### On the maximum shift of a host atom and defect formation energy of hafnium vacancies

This section records the maximum shift of a host atom and defect formation energy calculated for 9 hafnium vacancies. All values came from PBE calculations carried out in VASP 6.6.1.

```json
[
  {"crystal": "ZrHfW4", "crystal structure": "F-43m", "defect": "Hf vacancy, cell of 23 atoms", "max. shift of a host atom (Å)": 0.021, "defect formation energy (eV)": 6.3},
  {"crystal": "HfCo2Si2", "crystal structure": "I4/mmm", "defect": "Hf vacancy, −1.5% biaxial strain in the (001) plane, cell of 24 atoms", "max. shift of a host atom (Å)": 0.082, "defect formation energy (eV)": 3.8},
  {"crystal": "HfTiN2", "crystal structure": "P-6m2", "defect": "Hf vacancy, cell of 35 atoms", "max. shift of a host atom (Å)": 0.084, "defect formation energy (eV)": 3.3},
  {"crystal": "HfSiC2", "crystal structure": "P3m1", "defect": "Hf vacancy (site 3 of 3), cell of 35 atoms", "max. shift of a host atom (Å)": 0.128, "defect formation energy (eV)": 7.9},
  {"crystal": "HfSnO4", "crystal structure": "F-43m", "defect": "Hf vacancy, cell of 23 atoms", "max. shift of a host atom (Å)": 0.130, "defect formation energy (eV)": 17.6},
  {"crystal": "Hf2Ge", "crystal structure": "I4/mcm", "defect": "Hf vacancy, −2% biaxial strain in the (001) plane, cell of 23 atoms", "max. shift of a host atom (Å)": 0.235, "defect formation energy (eV)": 2.8},
  {"crystal": "BaHfAl4", "crystal structure": "R3m", "defect": "Hf vacancy, +1% biaxial strain in the (111) plane, cell of 23 atoms", "max. shift of a host atom (Å)": 0.377, "defect formation energy (eV)": -0.1},
  {"crystal": "Hf6AlSiC4", "crystal structure": "P-6m2", "defect": "Hf vacancy (site 1 of 3), cell of 35 atoms", "max. shift of a host atom (Å)": 0.572, "defect formation energy (eV)": 5.2},
  {"crystal": "HfO2", "crystal structure": "Pca2_1", "defect": "Hf vacancy, cell of 23 atoms", "max. shift of a host atom (Å)": 0.805, "defect formation energy (eV)": 5.5}
]
```

- The maximum shift of a host atom ranged from 0.021 Å for the Hf vacancy in ZrHfW4 to 0.805 Å for the Hf vacancy in HfO2.
- Across these crystals, the defect formation energy varied without any evident pattern with respect to the maximum shift of a host atom.
- The crystals the Hf vacancy in HfSiC2 and the Hf vacancy in HfSnO4 had nearly the same maximum shift of a host atom (0.128 Å and 0.130 Å) but clearly different values of defect formation energy (7.9 eV and 17.6 eV).